The table below lists the maximum atomic spin moment and density of 17 crystals that contain oxygen, all calculated with PBEsol in VASP.

\begin{tabular}{lrr}
\hline
crystal & max. spin moment of an atom (μB) & density (g/cm³) \\
\hline
GdFePO (P4/nmm) & 6.76 & 7.52 \\
MnSnO3 (R32) & 4.40 & 6.17 \\
Li2MnSiO4 (I-42m) & 4.34 & 3.23 \\
MgMnCdO3 (P3m1) & 4.31 & 4.84 \\
MnBiO3 (R3c) & 3.63 & 8.64 \\
GaFe2BiO6 (R3) & 3.62 & 7.55 \\
Ba2MnIn2O6 (I4/mmm) & 3.59 & 6.50 \\
La2FeO4 (Fmmm) & 3.23 & 7.05 \\
LiCrO2 (C2/m) & 2.61 & 4.46 \\
CrO2 (fluorite) & 2.15 & 5.53 \\
Sr3LiRuO6 (R-3c) & 1.88 & 5.29 \\
Y2Fe2S3O3 (P-4m2) & 1.74 & 4.85 \\
TiV3O8 (Pmmm) & 1.05 & 4.62 \\
CoNiBi2O6 (P4mm) & 0.72 & 9.24 \\
CuPb2H4Cl2O4 (P4mm) & 0.60 & 5.53 \\
CuSiO3 (R3c) & 0.60 & 5.50 \\
Zn2Re2O7 (Fd-3m) & 0.55 & 8.04 \\
\hline
\end{tabular}

The highest density in this set belongs to CoNiBi2O6 (9.24 g/cm³). The lowest belongs to Li2MnSiO4 (3.23 g/cm³). We see no clear connection between density and maximum atomic spin moment across these crystals. With a density of 7.52 g/cm³ for GdFePO and 7.55 g/cm³ for GaFe2BiO6, the two are almost equal in density. Their maximum atomic spin moment values, 6.76 μB and 3.62 μB, are not.